The maximum zone-centre phonon frequency without LO shift, elastic constant C11, elastic constant C12 and Poisson's ratio given here for 14 crystals of space group F-43m are calculated values, obtained with rigid-ion Morse in LAMMPS 22 Jul 2025.

| crystal | max. phonon at Γ, no LO shift (cm⁻¹) | C11 (GPa) | C12 (GPa) | Poisson's ratio |
|---|---|---|---|---|
| BaSrTiSnO6 | 832.7 | 251.0 | 114 | 0.26 |
| Mg4SiGeO8 | 895.5 | 272.2 | 125 | 0.28 |
| TiNi4SiO8 | 880.9 | 269.4 | 135 | 0.29 |
| ZnCr4CoO8 | 835.8 | 262.0 | 151 | 0.32 |
| Mg4TiSnO8 | 848.0 | 197.7 | 127 | 0.32 |
| MgCr4NiO8 | 838.6 | 256.7 | 154 | 0.33 |
| Mg4SiSnO8 | 894.0 | 202.7 | 123 | 0.33 |
| MgZnAl4O8 | 951.4 | 280.4 | 188 | 0.33 |
| Zn4SiSnO8 | 918.3 | 188.7 | 137 | 0.35 |
| TiGeO4 | 1038.8 | 123.1 | 93 | 0.37 |
| SnSiO4 | 1030.3 | 113.3 | 90 | 0.39 |
| Mg4ZrSnO8 | 920.8 | 155.9 | 144 | 0.40 |
| GeSnO4 | 1012.5 | 106.8 | 86 | 0.40 |
| ZrSiO4 | 1073.2 | 118.1 | 100 | 0.42 |

Among the crystals listed, ZrSiO4 has the highest Poisson's ratio, at 0.42, and BaSrTiSnO6 the lowest, at 0.26. Crystals with a higher Poisson's ratio tend to have a higher maximum zone-centre phonon frequency without LO shift as well. One departure is seen for MgCr4NiO8, whose Poisson's ratio of 0.33 is higher than the 0.28 of Mg4SiGeO8, while its maximum zone-centre phonon frequency without LO shift of 838.6 cm⁻¹ is lower than the 895.5 cm⁻¹ of Mg4SiGeO8. A mean Poisson's ratio of 0.31 is found for the 4 crystals that contain titanium. The others average 0.35.